In this example we consider 11 tantalum-doped crystals. For each of them the change in volume per atom and substitution energy were calculated at the PET-MAD-S 1.6 level using UPET 0.3.1, and the results are collected in the following table.

```
crystal   crystal structure                      defect  change in volume (%)  substitution energy (eV)
WGeO5                  Pmma  Ta-doped, cell of 28 atoms                  0.93                     -1.99
WMoO6                  P4mm  Ta-doped, cell of 32 atoms                  0.54                     -1.88
WO3                    Im-3  Ta-doped, cell of 32 atoms                  4.48                     -0.89
ScNbIr6B              F-43m  Ta-doped, cell of 36 atoms                 -0.04                     -0.35
NbRu3            Cu3Au type  Ta-doped, cell of 32 atoms                  0.01                     -0.25
ZrHf2Al                Pmm2  Ta-doped, cell of 32 atoms                 -0.68                      0.43
ZrHf5                 P-6m2  Ta-doped, cell of 24 atoms                 -1.00                      0.51
Sc4InN3            P6_3/mmc  Ta-doped, cell of 48 atoms                 -0.60                      1.69
ZrHfSbAs             P6_3mc  Ta-doped, cell of 32 atoms                 -0.95                      2.16
PaN               rock salt  Ta-doped, cell of 54 atoms                 -1.14                      2.66
YIr2Si2              P4/nmm  Ta-doped, cell of 30 atoms                 -1.78                      3.02
```

Among these crystals, the change in volume per atom is largest for Ta-doped WO3 and smallest for Ta-doped YIr2Si2, with values of 4.48 % and -1.78 % respectively. In most cases, a crystal whose change in volume per atom is larger has a substitution energy that is lower. The trend does not hold for Ta-doped WO3 and Ta-doped WGeO5. Although the change in volume per atom of Ta-doped WO3 is larger (4.48 % compared with 0.93 %), its substitution energy of -0.89 eV is higher than the -1.99 eV of Ta-doped WGeO5. Averaged over the 3 crystals that contain oxygen, the change in volume per atom comes to 1.98 %, compared with -0.77 % for the others.